### Net spin moment per atom, degree of spin polarisation near the Fermi level, formation energy and Fermi velocity across crystals of space group R-3m

For 9 crystals of space group R-3m, the table gives the net spin moment per atom, degree of spin polarisation near the Fermi level, formation energy and Fermi velocity as PBE calculations in VASP yield them.

| crystal | net moment per atom (μB) | degree of spin polarisation (%) | formation energy (eV/atom) | mean Fermi velocity (×10⁵ m/s) |
|---|---|---|---|---|
| MnPd | 2.110 | 55.1 | -0.03 | 4.902 |
| MnZn3 | 0.711 | 21.2 | 0.09 | 4.107 |
| FeAu | 1.450 | 69.8 | 0.24 | 3.671 |
| VCoN2 | 0.431 | 39.0 | -0.28 | 2.664 |
| GdY | 3.642 | 19.6 | 0.03 | 2.528 |
| CaSm | 3.322 | 76.8 | 0.02 | 0.881 |
| EuAgO2 | 1.500 | 100.0 | -1.90 | 0.870 |
| NaVSe2 | 0.500 | 100.0 | -0.86 | 0.866 |
| KDyS2 | 1.250 | 100.0 | -1.83 | 0.557 |

As a rule, the crystals with the higher Fermi velocity show the lower degree of spin polarisation near the Fermi level. MnPd and GdY run against this trend: MnPd has the higher Fermi velocity (4.902 ×10⁵ m/s against 2.528 ×10⁵ m/s), yet its degree of spin polarisation near the Fermi level is higher, 55.1 % against 19.6 %. At the top of the range in Fermi velocity stands MnPd with 4.902 ×10⁵ m/s. At the bottom stands KDyS2 with 0.557 ×10⁵ m/s.